### Computed lattice parameter c and heat capacity at 300 K across crystals of space group I-42d that contain selenium

Calculated lattice parameter c and heat capacity at 300 K are given for 10 crystals of space group I-42d that contain selenium, using PBEsol as implemented in VASP.

| crystal | c (Å) | isobaric heat capacity at 300 K (J/(K·mol of atoms)) |
|---|---|---|
| SiSe2 | 9.0775 | 22.4 |
| GeSe2 | 9.6112 | 23.6 |
| Be2TeSe | 10.7349 | 20.3 |
| LiGaSe2 | 10.7814 | 22.9 |
| AlCuSe2 | 11.0362 | 23.0 |
| GaCuSe2 | 11.0807 | 23.8 |
| InCuSe2 | 11.6084 | 24.0 |
| TlCuSe2 | 11.7848 | 24.2 |
| Mg2TeSe | 12.3243 | 23.3 |
| Cd2TeSe | 12.5693 | 24.3 |

Across the set, heat capacity at 300 K spans 20.3 J/(K·mol of atoms) (Be2TeSe) to 24.3 J/(K·mol of atoms) (Cd2TeSe). The data show a tendency for heat capacity at 300 K to be higher where lattice parameter c is larger.

For LiGaSe2 and GeSe2, the trend is reversed: 10.7814 Å against 9.6112 Å in lattice parameter c, but 22.9 J/(K·mol of atoms) against 23.6 J/(K·mol of atoms) in heat capacity at 300 K, so the heat capacity at 300 K of LiGaSe2 is lower. Heat capacity at 300 K increases monotonically along AlCuSe2 23.0 J/(K·mol of atoms), GaCuSe2 23.8 J/(K·mol of atoms), InCuSe2 24.0 J/(K·mol of atoms), TlCuSe2 24.2 J/(K·mol of atoms), where a single element moves down its group.